Calculated minimum optical phonon frequency, density and Young's modulus for crystals of space group Pm

14 crystals of space group Pm were calculated with MACE-MPA-0 in MACE. The table gives their minimum optical phonon frequency, density and Young's modulus. Mean atomic mass comes from the formula, not from the calculations.

```
crystal      min. optical phonon at Γ (cm⁻¹)  mean atomic mass (u)  density (g/cm³)  Young's modulus (GPa)
CoPt5Si2Ge                             45.48                 129.2           14.756                  121.6
PtIrSiGe                               51.62                 122.0           13.028                  194.1
Nb3Pd4WSi4                             79.62                  83.4            9.441                  213.5
Mg3Hg5O8                               16.80                  75.2            7.900                   53.4
AlCd2Pd                                45.80                  89.6            7.688                   54.8
HfTi2TaO8                              62.01                  48.6            6.926                  205.9
HfSiGe2O8                             120.16                  40.0            6.673                  323.3
Si2PbN4                                41.86                  45.6            6.139                  137.8
SiGe5Sb8                               29.44                  97.5            5.041                   23.5
AlGa2As2N                              60.56                  55.0            4.858                   84.8
Al2In2BiP3                             33.65                  73.2            4.684                   52.1
MgZn3Se4                               49.55                  67.0            4.519                   57.3
Ti7CoSi8                               92.46                  38.7            4.490                  198.3
Mg8Te3Se2S3                            39.05                  52.0            3.058                   44.9
```

A higher Young's modulus tends to go with a higher minimum optical phonon frequency in this set. Counterexample: Si2PbN4, Young's modulus 137.8 GPa, minimum optical phonon frequency 41.86 cm⁻¹, against MgZn3Se4, Young's modulus 57.3 GPa, minimum optical phonon frequency 49.55 cm⁻¹. The Young's modulus is higher for Si2PbN4, the minimum optical phonon frequency lower.

Mg3Hg5O8 and Mg8Te3Se2S3 also go against the tendency. The Young's modulus of Mg3Hg5O8 is higher, 53.4 GPa compared with 44.9 GPa, while the minimum optical phonon frequency of Mg3Hg5O8 is lower, 16.80 cm⁻¹ compared with 39.05 cm⁻¹ for Mg8Te3Se2S3. The 3 crystals that contain magnesium have a mean minimum optical phonon frequency of 35.13 cm⁻¹, the others one of 60.24 cm⁻¹.